# Electron affinity, ionisation energy and band gap of films that contain aluminium

For 10 films that contain aluminium, the following table gives the electron affinity, ionisation energy and band gap as calculated with HSE06 in VASP 6.6.1. Before these calculations, all structures were relaxed with r2SCAN.

```
crystal	crystal structure	film	electron affinity (eV)	ionisation energy (eV)	band gap (eV)
AlGa2Sb2As(11-20)	P3m1	6.4 Å	4.543	5.3	0.7
Al4GaSb5(100)	Imm2	8.7 Å	3.879	5.2	1.4
Al3Ga2Sb4P(11-20)	R3m	8.5 Å	3.855	5.2	1.4
Al5SbAs3P(11-20)	R3m	8.1 Å	3.977	5.6	1.6
ScAlIn2N4(010)	Cm	8.5 Å	3.279	5.5	2.2
AlGa2SbAs2(11-20)	P3m1	4.1 Å	3.457	5.7	2.2
Al2InSbAs2(100)	Imm2	4.2 Å	3.380	5.6	2.2
Al4Sb3As(11-20)	R3m	4.3 Å	3.488	5.7	2.3
Al2PN(11-20)	P3m1	5.2 Å	3.564	5.9	2.3
ScAl2GaO6(10-10)	P-3m1	10.9 Å	3.035	7.1	4.0
```

A larger band gap mostly goes with a higher ionisation energy here, although the trend is not strict. Not all crystals follow this pattern. The band gap is larger for Al4GaSb5(100) (1.4 eV) than for AlGa2Sb2As(11-20) (0.7 eV), whereas the ionisation energy of Al4GaSb5(100) (5.2 eV) is lower than that of AlGa2Sb2As(11-20) (5.3 eV).